Work function, density of states near the Fermi level and maximum atomic spin moment for a set of films with (111) faces

Here are 13 films with (111) faces with their work function, density of states near the Fermi level and maximum atomic spin moment. None of these numbers were measured. They come from PBEsol calculations run in VASP. The crystal structures were relaxed beforehand with a different method, PBE.

| crystal | crystal structure | film | work function (eV) | DOS within 0.2 eV of the Fermi level (states/eV per atom) | max. spin moment of an atom (μB) |
|---|---|---|---|---|---|
| Co2WSi3(111) | – | 12 Å, W at the surface | 4.35 | 0.51 | 0.186 |
| MnBe3B2(111) | – | 11 Å, Mn at the surface | 3.89 | 0.55 | 2.894 |
| Fe3Ge(111) | Cu3Au type | 10.5 Å | 4.71 | 0.64 | 2.316 |
| MnPt3(111) | Cu3Au type | 11.3 Å | 5.30 | 0.93 | 3.963 |
| Co(111) | fcc | 12.2 Å | 5.12 | 1.00 | 1.746 |
| Fe(111) | bcc | 6.6 Å | 3.99 | 1.14 | 2.883 |
| VPt3(111) | Cu3Au type | 13.6 Å | 5.36 | 1.20 | 1.402 |
| Fe3Pt(111) | Cu3Au type | 6.5 Å | 4.93 | 1.32 | 2.890 |
| Fe3Pd(111) | Cu3Au type | 6.5 Å | 4.81 | 1.35 | 2.890 |
| Ta9Fe2(111) | – | 10 Å, Fe at the surface | 4.30 | 1.45 | 1.626 |
| Ni6PtGe(111) | – | 8 Å, Ge at the surface | 5.01 | 1.58 | 0.476 |
| Ti3Ag(111) | Cu3Au type | 4.7 Å | 4.21 | 1.64 | 0.264 |
| Ni3Pt(111) | – | 8 Å, Pt at the surface | 5.31 | 1.75 | 0.761 |

The work function ranges from 3.89 eV for MnBe3B2(111) up to 5.36 eV for VPt3(111). The work function and the density of states near the Fermi level show no clear link in this table. VPt3(111) and Ni3Pt(111) nearly match in work function (5.36 eV and 5.31 eV). Their density of states near the Fermi level values, 1.20 states/eV per atom and 1.75 states/eV per atom, are far apart.